Calculated band gaps of crystals that contain arsenic

I calculated the band gaps of 8 crystals that contain arsenic with LDA+SOC, using GPAW, and put the results in the table below. All geometries had been relaxed with r2SCAN before I ran these calculations. I didn't compute the mean atomic mass. It is simply worked out from the formula.

| crystal | structure | mean atomic mass (u) | band gap (eV) |
|---|---|---|---|
| Al3GaAsP3 | Pmm2 | 40 | 1.2 |
| Al3SbAs2 | Cm | 59 | 0.9 |
| AlInAsP | P3m1 | 62 | 0.5 |
| Ga4As3P | P-43m | 67 | 0.5 |
| KSnAs | P6_3mc | 78 | 0.2 |
| GaIn2As2P | I-4m2 | 80 | 0.0 |
| In2AsP | P4/mmm | 84 | 0.0 |
| InAs | rock salt | 95 | 0.0 |

In general, the band gap goes down as the mean atomic mass goes up. Where the mean atomic mass is higher, the band gap tends to be smaller. Averaged over the 3 crystals that contain aluminium, the band gap is 0.9 eV. For the rest it is 0.1 eV.